The table lists the density of states near the Fermi level and Fermi velocity of 6 crystals that contain gallium, all calculated with SCAN in GPAW 26.7.0. No relaxation was performed at this stage. The structures had already been relaxed with r2SCAN.

```
crystal   structure  DOS within 0.2 eV of the Fermi level (states/eV per atom)  mean Fermi velocity (×10⁵ m/s)
GaP       rock salt                                                      0.516                           8.224
GaTlTeSe       P4mm                                                      0.353                           7.217
MnGa2        P4/mmm                                                      0.347                           6.357
GaSb         P4/mmm                                                      0.503                          10.152
Ga2TeS         R-3m                                                      0.423                           8.674
GaSb      rock salt                                                      0.528                          12.153
```

The highest Fermi velocity belongs to GaSb (rock salt) (12.153 ×10⁵ m/s) and the lowest to MnGa2 (6.357 ×10⁵ m/s). On the whole, the density of states near the Fermi level is higher where the Fermi velocity is higher. An exception is GaSb (P4/mmm): its Fermi velocity is higher than that of GaP (10.152 ×10⁵ m/s against 8.224 ×10⁵ m/s), yet its density of states near the Fermi level is lower (0.503 states/eV per atom against 0.516 states/eV per atom).